Volume per atom, formation energy and density of states near the Fermi level of crystals that contain carbon

The following table summarizes the volume per atom, formation energy and density of states near the Fermi level of 9 crystals that contain carbon, as calculated with VASP at the LDA level.

```
crystal   structure  volume per atom (Å³)  formation energy (eV/atom)  DOS within 0.2 eV of the Fermi level (states/eV per atom)
Si3Pb3C2       P3m1                22.537                      1.5649                                                       0.40
ScCd3C        Pm-3m                18.624                      0.7752                                                       0.44
PbC       NiAs type                16.098                      1.9502                                                       0.47
NbAlMoC       P-6m2                13.544                     -0.3815                                                       0.41
Zr4TaC5      I4/mmm                12.165                     -0.8868                                                       0.21
HfWCN          P3m1                10.816                     -0.8536                                                       0.34
Nb4WCN4        P3m1                10.631                     -1.0890                                                       0.22
Zr3V2CN4       R-3m                10.365                     -1.6233                                                       0.47
TiMoCN         P3m1                 9.569                     -0.9687                                                       0.49
```

A tendency for the formation energy to be higher in crystals whose volume per atom is larger can be seen in the table. This tendency does not hold for Si3Pb3C2 and PbC. Although Si3Pb3C2 has the larger volume per atom of the two (22.537 Å³ against 16.098 Å³), its formation energy, 1.5649 eV/atom, is lower than that of PbC, 1.9502 eV/atom.